### Calculated values: Debye temperature, bulk modulus and Poisson's ratio of crystals that contain selenium

Below, 10 crystals that contain selenium with their Debye temperature, bulk modulus and Poisson's ratio, each value calculated at the PBEsol level in the unnamed code.

```
crystal,structure,elastic Debye temperature (K),bulk modulus (GPa),Poisson's ratio
Cd3HgTeSe2S,Cm,167.80,50.3,0.369
MgHg4Se5,I-4m2,154.75,50.3,0.371
Cd2Hg2Te3Se,P3m1,145.21,42.9,0.360
LiAlCo4Se8,F-43m,313.05,84.5,0.314
Cd4SeS3,P3m1,207.57,58.6,0.369
ZnGaAgSe3,Cm,229.13,61.3,0.342
GaInAg2TeSe3,P1,185.08,53.5,0.363
ZnAg2GeTe2Se2,P1,191.23,52.2,0.350
LiInSeS,I2_12_12_1,222.69,36.4,0.319
GaCu2BSe4,I-4,324.88,83.6,0.298
```

Debye temperature and Poisson's ratio run against each other here: a higher Debye temperature mostly comes with a lower Poisson's ratio. Compare Cd4SeS3 with Cd2Hg2Te3Se: Debye temperature 207.57 K against 145.21 K, so Cd4SeS3 has the higher Debye temperature. Its Poisson's ratio, 0.369, is still higher than the 0.360 of Cd2Hg2Te3Se. Splitting the table, the 3 crystals that contain mercury average 0.367 in Poisson's ratio, against 0.336 for all others.